Worked example: effective electron mass, mean nearest-neighbour distance, Young's modulus and Poisson's ratio of crystals that contain nitrogen

Using HSE06 as implemented in the unnamed code, the effective electron mass, mean nearest-neighbour distance, Young's modulus and Poisson's ratio were calculated for 9 crystals that contain nitrogen. The results are shown below.

| crystal | electron mass (mₑ) | mean nearest-neighbour distance (Å) | Young's modulus (GPa) | Poisson's ratio |
|---|---|---|---|---|
| Au3N (ReO3 type) | 0.34 | 2.1400 | 77.13 | 0.38 |
| Ti2N2O (Cmc2_1) | 0.85 | 1.8393 | 89.75 | 0.37 |
| MgSn3C4N8 (R-3m) | 0.55 | 1.5282 | 68.55 | 0.34 |
| Ge5SnN8 (Pm) | 0.25 | 1.8450 | 197.18 | 0.32 |
| Si3Ge2SnN8 (Pm) | 0.37 | 1.7696 | 223.58 | 0.32 |
| ZnWN2 (P6_3/mmc) | 0.44 | 2.1274 | 353.86 | 0.30 |
| GaIn4N5 (R-3m) | 0.12 | 2.2668 | 257.57 | 0.29 |
| Sc4GaN5 (R-3m) | 0.34 | 2.2102 | 346.04 | 0.24 |
| Al4GaN5 (R-3m) | 0.41 | 2.0276 | 521.03 | 0.18 |

On the whole, the Poisson's ratio decreases as the Young's modulus increases. Not every pair follows this. Although Au3N has a higher Young's modulus than MgSn3C4N8 (77.13 GPa against 68.55 GPa), its Poisson's ratio is higher (0.38 against 0.34). A mean Young's modulus of 374.88 GPa is found for the 3 crystals that contain gallium, and one of 168.34 GPa for the rest. In this set, no crystal has a Young's modulus above that of Al4GaN5 (521.03 GPa), and none has one below that of MgSn3C4N8 (68.55 GPa).